### Computed mean nearest-neighbour distances across crystals of space group P-3m1

We calculate mean nearest-neighbour distances for 14 crystals of space group P-3m1 with SevenNet-l3i5, using SevenNet 0.13.0, and list them below. The formula alone fixes the mean atomic mass, so no calculation enters that column.

```
crystal	mean nearest-neighbour distance (Å)	mean atomic mass (u)
BaMg2Bi2	3.1108	120.78
Zn3Te2Se	2.7923	88.39
MnCrSb2	2.7367	87.61
CoPd	2.5224	82.68
TiAl3Ni2	2.5119	41.03
Co3Ni2Cu	2.4745	59.62
Ba2SrHf3O9	2.2605	69.45
Cs3Ta2NbO9	2.2434	66.50
CaMg2N2	2.2321	23.34
Ba3Nb2SnO9	2.2111	57.37
Zr2HfO6	2.2080	50.77
Ba3HfTi2O9	2.1878	55.35
Y2CN2O2	1.8132	35.69
Mg2SiO4	1.7876	20.10
```

- A larger mean nearest-neighbour distance mostly goes with a higher mean atomic mass.
- Not every pair follows the rule. The mean nearest-neighbour distance of TiAl3Ni2 is larger than that of Cs3Ta2NbO9, 2.5119 Å against 2.2434 Å, yet its mean atomic mass, 41.03 u, is lower than that of Cs3Ta2NbO9, 66.50 u.
- The mean nearest-neighbour distance hardly separates Ba2SrHf3O9 (2.2605 Å) from CaMg2N2 (2.2321 Å), yet the mean atomic mass does: 69.45 u for the first, 23.34 u for the second.
- The largest mean nearest-neighbour distance belongs to BaMg2Bi2 (3.1108 Å), the smallest to Mg2SiO4 (1.7876 Å).